Here we consider 8 crystals of space group P-43m and report their minimum optical phonon frequency, bulk modulus and Debye temperature, which were calculated at the SevenNet-0 level with SevenNet.

\begin{tabular}{lrrr}
\hline
crystal & min. optical phonon at Γ (cm⁻¹) & bulk modulus (GPa) & elastic Debye temperature (K) \\
\hline
BeCu3Te4 & 31.14 & 59 & 87.16 \\
GaIn3Sb4 & 48.35 & 37 & 156.32 \\
GaIn3As4 & 61.80 & 46 & 213.73 \\
Be4Te3O & 89.41 & 63 & 262.96 \\
GaIn3P4 & 71.82 & 59 & 282.14 \\
Si5Ge3 & 117.95 & 78 & 385.52 \\
Al4AsP3 & 128.80 & 86 & 427.35 \\
Ge3C5 & 203.06 & 262 & 717.69 \\
\hline
\end{tabular}

In terms of minimum optical phonon frequency, the table spans from BeCu3Te4, at 31.14 cm⁻¹, up to Ge3C5, at 203.06 cm⁻¹. A higher minimum optical phonon frequency generally goes along with a higher Debye temperature in this set. Not every pair follows this pattern. Although Be4Te3O has a higher minimum optical phonon frequency than GaIn3P4, 89.41 cm⁻¹ versus 71.82 cm⁻¹, its Debye temperature of 262.96 K is lower than that of GaIn3P4, which is 282.14 K. Averaged over the 3 crystals that contain indium, the minimum optical phonon frequency is 60.66 cm⁻¹, while the remaining crystals average 114.07 cm⁻¹. The series GaIn3P4 71.82 cm⁻¹, GaIn3As4 61.80 cm⁻¹, GaIn3Sb4 48.35 cm⁻¹ shows the minimum optical phonon frequency falling at every step as one element descends its group.